**Calculated band gaps of crystals of space group C2**

This table contains calculated band gaps for 17 crystals of space group C2. Method: PBEsol. Program: ABINIT. Mean atomic mass: obtained from the formula, not computed.

| crystal | mean atomic mass (u) | band gap (eV) |
|---|---|---|
| Ti2GaSeS2 | 51.42 | 0.0 |
| TaNb3P4 | 72.95 | 0.0 |
| TaNb3Bi4 | 161.95 | 0.0 |
| GeSnTe2 | 111.63 | 0.0 |
| TaNb3Sb4 | 118.34 | 0.0 |
| Bi4Te3Se3 | 145.56 | 0.3 |
| TaNb3N4 | 64.46 | 0.4 |
| SnC3O8 | 23.56 | 2.9 |
| Si3SnO8 | 27.58 | 3.5 |
| Hf2SnO6 | 63.52 | 3.7 |
| Si4GeSnO12 | 27.54 | 3.7 |
| Ti2GeO6 | 29.37 | 3.8 |
| Hf2GeO6 | 58.40 | 4.0 |
| Zr2GeO6 | 39.01 | 4.1 |
| KLiTa2O6 | 50.39 | 4.3 |
| YScSi2O7 | 27.46 | 4.7 |
| SiC2O6 | 16.46 | 7.1 |

- A higher mean atomic mass mostly goes with a smaller band gap in this set.
- Against the trend, KLiTa2O6, although its mean atomic mass (50.39 u) is higher than that of SnC3O8 (23.56 u), has a band gap of 4.3 eV, which is larger than the 2.9 eV of SnC3O8.
- The comparison of Hf2GeO6 with Si3SnO8 is also not in line with the tendency: Hf2GeO6 has the higher mean atomic mass of the two (58.40 u for Hf2GeO6, 27.58 u for Si3SnO8), and nevertheless its band gap is larger (4.0 eV for Hf2GeO6, 3.5 eV for Si3SnO8).
- For TaNb3N4 and Hf2SnO6, the mean atomic mass is 64.46 u and 63.52 u respectively, nearly the same, whereas the band gap is 0.4 eV and 3.7 eV.
- Averaged over the 10 crystals that contain oxygen, the band gap is 4.2 eV. Over the others it is 0.1 eV.

Not all of the crystals listed are necessarily obtainable, and calculations of this kind cannot decide this. Some exist only on paper.